### Point defects in crystals that contain platinum: maximum atomic spin moment and density of states near the Fermi level

Below you'll find 8 point defects in crystals that contain platinum with their maximum atomic spin moment and density of states near the Fermi level. These are calculated values. The method was HSE06, run in the unnamed code.

| crystal | crystal structure | defect | max. spin moment of an atom (μB) | DOS within 0.4 eV of the Fermi level (states/eV per atom) |
|---|---|---|---|---|
| PtMo3 | Pm-3n | Co-doped, cell of 32 atoms | 2.33 | 0.7 |
| AgPt3 | Cu3Au type | Fe-doped, cell of 32 atoms | 3.87 | 0.6 |
| VPt3 | I4/mmm | 3.7% Au | 1.89 | 0.6 |
| MnPt3 | Cu3Au type | Pd-doped, cell of 32 atoms | 4.35 | 0.5 |
| Al2Pt | antifluorite | Mn-doped, cell of 24 atoms | 3.95 | 0.4 |
| TiPt3 | Cu3Au type | Mo-doped, cell of 32 atoms | 1.92 | 0.3 |
| AlPt | P2_13 | 12.5% Mn | 4.22 | 0.2 |
| CoPtO2 | R-3m | Au-doped, cell of 28 atoms | 0.91 | 0.1 |

Density of states near the Fermi level and maximum atomic spin moment don't seem to be related here in any clear way. The density of states near the Fermi level ranges from 0.1 states/eV per atom for Au-doped CoPtO2 to 0.7 states/eV per atom for Co-doped PtMo3.